## Band gap, ionisation energy and electron affinity for a set of films with (110) faces

This table collects calculated band gap, ionisation energy and electron affinity for 8 films with (110) faces. The calculations were carried out in SIESTA 5.4.2 with AM05. Before these calculations, the structures were relaxed using a different method, PBE.

| crystal | crystal structure | film | band gap (eV) | ionisation energy (eV) | electron affinity (eV) |
|---|---|---|---|---|---|
| GePb(110) | zinc blende | 4.6 Å | 0.406 | 4.23 | 3.819 |
| GeSn(110) | zinc blende | 4.4 Å, H-capped | 1.574 | 4.82 | 3.249 |
| Ge(110) | diamond | 4.1 Å, H-capped | 1.880 | 4.84 | 2.955 |
| InCuSe2(110) | I-42d | 6.2 Å | 0.864 | 5.11 | 4.246 |
| MgO(110) | zinc blende | 9.8 Å | 2.883 | 5.23 | 2.346 |
| GaAgSe2(110) | I-42d | 8.6 Å | 1.391 | 5.63 | 4.239 |
| ZnSe(110) | zinc blende | 6.1 Å | 2.200 | 5.78 | 3.584 |
| SiO2(110) | I-4 | 18.8 Å | 3.950 | 8.14 | 4.190 |

The ionisation energy ranges from 4.23 eV for GePb(110) up to 8.14 eV for SiO2(110). Broadly speaking, the band gap and the ionisation energy rise together, though there are some exceptions. GeSn(110) goes against this. Its band gap is larger than that of InCuSe2(110) (1.574 eV against 0.864 eV), yet its ionisation energy is lower (4.82 eV against 5.11 eV). Another case that does not fit is Ge(110) against GaAgSe2(110). Although Ge(110) has the larger band gap, at 1.880 eV rather than 1.391 eV, its ionisation energy of 4.84 eV is lower than the 5.63 eV calculated for GaAgSe2(110). Taking the 3 crystals that contain germanium on their own gives a mean ionisation energy of 4.63 eV, while the rest of the table averages 5.98 eV.